How films with (010) faces differ in minimum direct gap, ionisation energy and electron affinity

Collected below are 17 films with (010) faces and their minimum direct gap, ionisation energy and electron affinity, each value the result of an HSE06@PBE calculation in GPAW. Structural relaxation was done beforehand, with PBEsol.

| crystal | crystal structure | film | minimum direct gap (eV) | ionisation energy (eV) | electron affinity (eV) |
|---|---|---|---|---|---|
| LiBeBO3(010) | P-1 | 11.9 Å | 6.5 | 7.5 | 1.16 |
| SrSO3(010) | P2_1/m | 15.7 Å | 5.5 | 6.8 | 1.35 |
| BaSnS2(010) | P2_1/c | 12.0 Å | 2.5 | 4.1 | 1.71 |
| Cs2RbKS6(010) | Cm | 11.4 Å | 2.5 | 5.1 | 2.61 |
| Al2GaN3(010) | – | 14 Å, Al at the surface | 3.8 | 6.6 | 2.94 |
| ZrHfO4(010) | Pc | 10.1 Å | 5.3 | 8.2 | 2.97 |
| LiC(010) | Immm | 21.7 Å | 4.1 | 7.2 | 3.19 |
| Sn2S3(010) | Pnma | 3.8 Å | 3.1 | 6.4 | 3.34 |
| BiF3(010) | Pnma | 10.8 Å | 6.1 | 9.4 | 3.35 |
| Cd3TeSeS(010) | Cm | 4.3 Å | 2.8 | 6.2 | 3.37 |
| AlGa2In3As3P3(010) | Cm | 18.3 Å | 1.5 | 5.2 | 3.78 |
| InAlN2(010) | Pmc2_1 | 5.8 Å | 2.5 | 6.1 | 3.79 |
| AlGa2As3(010) | Cm | 12.1 Å | 1.8 | 5.4 | 3.85 |
| Nb2O5(010) | Pmmn | 19.3 Å | 3.8 | 7.0 | 3.93 |
| Al3Ga2As2P3(010) | Cm | 7.8 Å | 2.2 | 5.9 | 3.96 |
| Ga5InP6(010) | Cm | 17.5 Å | 2.2 | 5.7 | 4.05 |
| AlGaIn2As4(010) | Cm | 6.2 Å | 1.2 | 5.4 | 4.50 |

LiBeBO3(010) tops the list for minimum direct gap with 6.5 eV, while AlGaIn2As4(010) comes last with 1.2 eV. As a rule, minimum direct gap and ionisation energy rise together in this table. The tendency has exceptions, among them BaSnS2(010) and AlGa2As3(010). Although the minimum direct gap of BaSnS2(010) is larger, at 2.5 eV against 1.8 eV, its ionisation energy is lower: 4.1 eV against 5.4 eV. Among the 4 crystals that contain oxygen, the mean minimum direct gap is 5.3 eV. For all the others it is 2.8 eV.